The following table holds calculated values of the outward shift of the neighbours and defect formation energy for 15 point defects in crystals that contain germanium. The calculations were done with SevenNet-l3i5 in SevenNet.

```
crystal     crystal structure                                                     defect  mean outward shift of neighbours (Å)  defect formation energy (eV)
Si4GeC                   P3m1                                C vacancy, cell of 23 atoms                                -1.467                          -1.0
Si3Ge2Sn                 Imm2       Ge vacancy (next to 2 Ge and 2 Si), cell of 29 atoms                                -0.592                           1.1
Si4Ge5Sn                   Cm                 Ge vacancy (site 5 of 5), cell of 29 atoms                                -0.470                           1.4
SiGe9                     R3m                 Ge vacancy (site 2 of 9), cell of 29 atoms                                -0.398                           1.6
Ge                   P6_3/mmc                 Ge vacancy (site 2 of 2), cell of 31 atoms                                -0.368                           1.6
Si5GeN8                   I-4        N vacancy (next to 1 Ge and 2 Si), cell of 27 atoms                                -0.122                           3.5
Li2CdGe2Sn                R3m                        Ge-on-Sn antisite, cell of 24 atoms                                -0.114                           0.2
HfTiGe2O8                Immm  O vacancy (next to 1 Ge, 1 Hf and 1 Ti), cell of 35 atoms                                -0.087                           4.8
TiNbGe4                  F222                Ge vacancy (14-fold site), cell of 35 atoms                                -0.061                           1.0
TaW3Si7Ge                  Cm                 Si vacancy (site 6 of 7), cell of 35 atoms                                -0.031                           1.5
Si9Ge                      Cm          Ge-on-Si antisite (site 7 of 9), cell of 30 atoms                                 0.041                           0.0
SiGe                       Pm          Ge-on-Si antisite (site 4 of 4), cell of 32 atoms                                 0.045                           0.0
Si4Ge7Sn3               I-4m2          Ge-on-Si antisite (site 2 of 2), cell of 28 atoms                                 0.054                          -0.1
Ge3SnSe3S                 R3m        Ge vacancy (next to 3 S and 3 Se), cell of 31 atoms                                 0.079                           0.2
Ru4SiGe3                   R3                        Ru-on-Si antisite, cell of 32 atoms                                 0.158                           1.9
```

The defect formation energy ranges from -1.0 eV for the C vacancy in Si4GeC to 4.8 eV for the O vacancy in HfTiGe2O8. In this table, the outward shift of the neighbours does not follow the defect formation energy in any clear way. All defects are neutral, and the energies given are for atoms exchanged with the pure elements.